# Elastic constant C44 and lattice parameter a of crystals of space group P3m1 that contain selenium

Using CP2K 2026.2 with PBE, the elastic constant C44 and lattice parameter a were calculated for 11 crystals of space group P3m1 that contain selenium. The table shows the results.

| crystal | C44 (GPa) | a (Å) |
|---|---|---|
| TiMoSeS | 132.2 | 3.312 |
| Zn2SeS | 24.4 | 3.955 |
| ZnCd2SeS2 | 16.8 | 4.143 |
| ZnCd2Se3 | 15.1 | 4.286 |
| Cd2SeS | 13.4 | 4.302 |
| CdHgSeS | 12.3 | 4.329 |
| Hg4TeSeS2 | 10.7 | 4.418 |
| CdHg2Se3 | 11.9 | 4.431 |
| Cd2TeSe | 11.2 | 4.539 |
| Cd3Te2Se | 11.7 | 4.597 |
| CdHg2Te2Se | 11.1 | 4.626 |

Looking at the elastic constant C44 column, the highest value belongs to TiMoSeS (132.2 GPa) and the lowest to Hg4TeSeS2 (10.7 GPa). On the whole, the lattice parameter a is smaller where the elastic constant C44 is higher. The tendency does not hold for Cd3Te2Se and Hg4TeSeS2: Cd3Te2Se has the higher elastic constant C44, 11.7 GPa against 10.7 GPa, but a larger lattice parameter a, 4.597 Å against 4.418 Å. These results say nothing about whether every crystal listed can actually be made. Some are known only on paper.